### Calculated mean nearest-neighbour distance, density, lattice parameter b and formation energy for crystals of space group P2_1/m

Mean nearest-neighbour distance, density, lattice parameter b and formation energy were calculated for 12 crystals of space group P2_1/m with r2SCAN+rVV10 in the unnamed code and are collected below.

| crystal | mean nearest-neighbour distance (Å) | density (g/cm³) | b (Å) | formation energy (eV/atom) |
|---|---|---|---|---|
| MgSnO2 | 2.025 | 4.6 | 3.4958 | -2.01 |
| Ge2SeS | 2.460 | 4.8 | 3.7099 | -0.27 |
| Ge2TeS | 2.514 | 5.1 | 3.9236 | -0.13 |
| Sn3Se3S | 2.659 | 5.7 | 3.9550 | -0.46 |
| TaVO5 | 1.785 | 5.8 | 3.7065 | -2.78 |
| ZnSnO2 | 2.026 | 6.1 | 3.4082 | -1.38 |
| WSnTeS3 | 2.501 | 6.3 | 3.2952 | -0.33 |
| CdSnO2 | 2.109 | 6.5 | 3.4853 | -1.28 |
| Ni2SiGe | 2.286 | 7.2 | 3.3999 | -0.38 |
| NiPdSiGe | 2.359 | 7.9 | 3.4281 | -0.42 |
| ReWTeS3 | 2.435 | 8.2 | 3.2001 | -0.52 |
| Pt2SiGe | 2.434 | 13.1 | 3.6369 | -0.58 |

Ge2TeS has the highest formation energy in the table, -0.13 eV/atom. TaVO5 has the lowest, -2.78 eV/atom. In most rows a larger mean nearest-neighbour distance goes with a higher formation energy. Sn3Se3S and Ge2SeS go against the trend. Mean nearest-neighbour distance: 2.659 Å and 2.460 Å. Formation energy: -0.46 eV/atom and -0.27 eV/atom, so the formation energy of Sn3Se3S is lower. Mean formation energy: -1.86 eV/atom for the 4 crystals that contain oxygen, -0.39 eV/atom for the others.

Not all of these crystals are necessarily makeable. This type of calculation does not decide that, and some exist only on paper.